Calculated maximum shift of a host atom and outward shift of the neighbours of point defects in crystals that contain magnesium

Given below are maximum shift of a host atom and outward shift of the neighbours of 11 point defects in crystals that contain magnesium, as calculated with PBEsol using VASP.

| crystal | crystal structure | defect | max. shift of a host atom (Å) | mean outward shift of neighbours (Å) |
|---|---|---|---|---|
| Mg2ZnO3 | P-3m1 | Mg-on-Zn antisite, cell of 24 atoms | 0.0 | -0.022 |
| MgNi4O5 | R-3m | Mg-on-Ni antisite (site 2 of 2), cell of 40 atoms | 0.0 | 0.010 |
| MgCdSe2 | I-42d | Cd-on-Mg antisite, cell of 32 atoms | 0.1 | 0.059 |
| SrCa3Mg8 | P3m1 | Ca vacancy (next to 4 Ca and 12 Mg), cell of 35 atoms | 0.1 | 0.013 |
| MgTa2O6 | P4_2/mnm | Mg vacancy, cell of 35 atoms | 0.1 | 0.093 |
| Mg14SnSb | Amm2 | Sb-on-Mg antisite (site 5 of 7), cell of 32 atoms | 0.2 | 0.026 |
| Mg3Zn3Se5O | R3 | Zn vacancy (site 1 of 3), cell of 23 atoms | 0.2 | -0.147 |
| Mg2SeS | Cm | Se vacancy (site 2 of 3), cell of 35 atoms | 0.4 | -0.302 |
| MgAlGaO4 | Imma | O vacancy (next to 2 Al, 1 Ga and 1 Mg), cell of 27 atoms | 0.4 | -0.053 |
| MgZn3S4 | P3m1 | S vacancy (site 1 of 4), cell of 31 atoms | 0.6 | -0.206 |
| LaMgNi4 | F-43m | La vacancy, cell of 23 atoms | 0.7 | -0.159 |

- At 0.093 Å, the outward shift of the neighbours of the Mg vacancy in MgTa2O6 is the largest in the table. The smallest is that of the Se vacancy in Mg2SeS, at -0.302 Å.
- A larger outward shift of the neighbours mostly goes with a smaller maximum shift of a host atom here.
- Against this trend, the maximum shift of a host atom of the Sb-on-Mg antisite in Mg14SnSb (0.2 Å) is larger than that of the Mg-on-Zn antisite in Mg2ZnO3 (0.0 Å), even though the outward shift of the neighbours of the Sb-on-Mg antisite in Mg14SnSb (0.026 Å) is larger than that of the Mg-on-Zn antisite in Mg2ZnO3 (-0.022 Å).
- The tendency is also broken by the Cd-on-Mg antisite in MgCdSe2 and the Mg-on-Ni antisite in MgNi4O5. The outward shift of the neighbours of the Cd-on-Mg antisite in MgCdSe2 is larger than that of the Mg-on-Ni antisite in MgNi4O5 (0.059 Å compared with 0.010 Å), yet the Cd-on-Mg antisite in MgCdSe2 shows a larger maximum shift of a host atom (0.1 Å compared with 0.0 Å).